Table of ionisation energy, electron affinity and minimum direct gap for a set of films with (100) faces

The table below lists the ionisation energy, electron affinity and minimum direct gap of 7 films with (100) faces, as calculated with RPBE in VASP. Prior to these calculations, the crystal structures had been relaxed with PBEsol.

```
crystal,crystal structure,film,ionisation energy (eV),electron affinity (eV),minimum direct gap (eV)
HfO2(100),Pca2_1,10.4 Å,7.0,2.783,4.2
ZrSiO4(100),I-4m2,3.7 Å,7.2,3.321,4.2
BaCa2As2(100),Cmc2_1,9.3 Å,2.9,2.388,0.6
SiGeSn(100),Ima2,"4.1 Å, H-capped",4.9,2.960,1.9
Ga3Sb2As(100),Imm2,8.4 Å,4.6,3.781,0.9
BaIF(100),P4/nmm,6.9 Å,4.7,1.591,3.1
TiO2(100),P4_2/mnm,11.5 Å,7.5,5.398,2.1
```

Crystals with a higher ionisation energy tend to have a larger minimum direct gap as well, although the relation is not strict. One departure from the trend concerns TiO2(100) and HfO2(100). With an ionisation energy of 7.5 eV, TiO2(100) lies above HfO2(100) at 7.0 eV, but its minimum direct gap, 2.1 eV, is smaller than that of HfO2(100), 4.2 eV. The 3 crystals that contain oxygen have a mean ionisation energy of 7.2 eV, compared with 4.3 eV for the others.